Here we look at 10 point defects in crystals that contain tin. Their change in volume per atom, distance to the site's neighbours and substitution energy were calculated in the unnamed code with r2SCAN, and the table below shows the results.

```
crystal,crystal structure,defect,change in volume (%),mean distance to neighbours (Å),substitution energy (eV)
Si5Ge7Sn2,Imm2,"B-doped, cell of 28 atoms",-3.05,2.167,1.176
Sn,diamond,"Co-doped, cell of 32 atoms",-2.20,2.543,1.899
Cu2ZnSnSe4,I-42m,"Re-doped, cell of 40 atoms",-1.37,2.391,2.294
Sn3PbTe4,Cmmm,"In-doped, cell of 32 atoms",-0.54,3.161,-0.060
AgSn2,fluorite,"In-doped, cell of 24 atoms",-0.38,2.908,-0.304
Cu2ZnSnS4,I-4,"Sc-doped, cell of 32 atoms",-0.18,2.450,-3.168
Sr3SnO,Pm-3m,"Bi-doped, cell of 35 atoms",0.01,3.679,-0.131
ZnIn2SnAs4,I-42m,"Ge-doped, cell of 32 atoms",0.02,2.580,1.291
SnC,P6_3mc,"N-doped, cell of 48 atoms",0.27,2.207,-0.211
ZnSnP2,I-42d,"S-doped, cell of 32 atoms",0.75,2.524,0.298
```

If you compare the distance to the site's neighbours with the substitution energy, you will not find a consistent pattern in this table. The distance to the site's neighbours ranges from 2.167 Å for B-doped Si5Ge7Sn2 up to 3.679 Å for Bi-doped Sr3SnO.

The defects are taken to be neutral, with energies given for atoms exchanged with the pure elements.